Density of states near the Fermi level and maximum atomic spin moment of crystals of space group P-3m1

The density of states near the Fermi level and maximum atomic spin moment given here for 6 crystals of space group P-3m1 are calculated values, obtained with optB86b-vdW in VASP. The structures used had been relaxed beforehand with PBE. Some of these crystals exist only on paper, and calculations of this kind do not reveal whether all of them can be made.

| crystal | DOS within 0.2 eV of the Fermi level (states/eV per atom) | max. spin moment of an atom (μB) |
|---|---|---|
| Ca2ZrVS6 | 0.389 | 0.52 |
| Sr2ZrVS6 | 0.371 | 0.49 |
| HfV2O6 | 0.578 | 1.12 |
| NbMnP2 | 0.593 | 1.99 |
| ZrVPb2S6 | 0.337 | 0.44 |
| Ba2ZrVS6 | 0.360 | 0.43 |

As a rule, crystals whose density of states near the Fermi level is higher also have a larger maximum atomic spin moment. One departure is seen for Ba2ZrVS6, whose density of states near the Fermi level of 0.360 states/eV per atom is higher than the 0.337 states/eV per atom of ZrVPb2S6, while its maximum atomic spin moment of 0.43 μB is smaller than the 0.44 μB of ZrVPb2S6. The maximum atomic spin moment ranges from 0.43 μB for Ba2ZrVS6 to 1.99 μB for NbMnP2. The maximum atomic spin moment decreases at every step of the series Ca2ZrVS6 0.52 μB, Sr2ZrVS6 0.49 μB, Ba2ZrVS6 0.43 μB, in which a single element moves down its group.